# Films that contain arsenic: density of states near the Fermi level and work function

Using PBEsol in VASP 6.6.1, the density of states near the Fermi level and work function were calculated for 16 films that contain arsenic, and the results are tabulated below. Structures come from an earlier relaxation with PBE.

| crystal | crystal structure | film | DOS within 0.2 eV of the Fermi level (states/eV per atom) | work function (eV) |
|---|---|---|---|---|
| Tl2BiAs(110) | – | 9 Å, Bi at the surface | 0.170 | 4.02 |
| AgAs2(001) | Pnnm | 4.5 Å | 0.548 | 4.21 |
| LiCoAs(100) | P4/nmm | 9.4 Å | 0.685 | 4.26 |
| CeAsS(100) | P4/nmm | 3.9 Å | 1.939 | 4.32 |
| NaSn2As2(11-20) | R-3m | 6.1 Å | 0.878 | 4.41 |
| GaCoCuAs(010) | Pmn2_1 | 5.8 Å | 0.767 | 4.52 |
| MnNiAs(110) | half-Heusler | 10.0 Å | 0.389 | 4.53 |
| Fe2As(100) | P4/nmm | 9.2 Å | 0.923 | 4.64 |
| CoAgAs4(010) | P2_1/c | 9.0 Å | 0.467 | 4.66 |
| Nb2AsP(010) | Imm2 | 6.9 Å | 0.607 | 4.67 |
| Pd2PbAs2(100) | P4/nmm | 8.8 Å | 0.548 | 4.67 |
| CoPdAs(010) | Pnma | 3.7 Å | 0.963 | 4.78 |
| TaNbAsP(010) | Imm2 | 6.9 Å | 0.542 | 4.79 |
| VAs(100) | Pnma | 11.7 Å | 0.828 | 4.83 |
| TiInAs2(11-20) | P3m1 | 4.2 Å | 0.752 | 4.87 |
| CoNiAs2(11-20) | P-3m1 | 7.2 Å | 0.629 | 5.03 |

The data show no evident relation between the density of states near the Fermi level and the work function. Of all the entries, CeAsS(100) has the highest density of states near the Fermi level, at 1.939 states/eV per atom. The lowest density of states near the Fermi level, 0.170 states/eV per atom, is found for Tl2BiAs(110).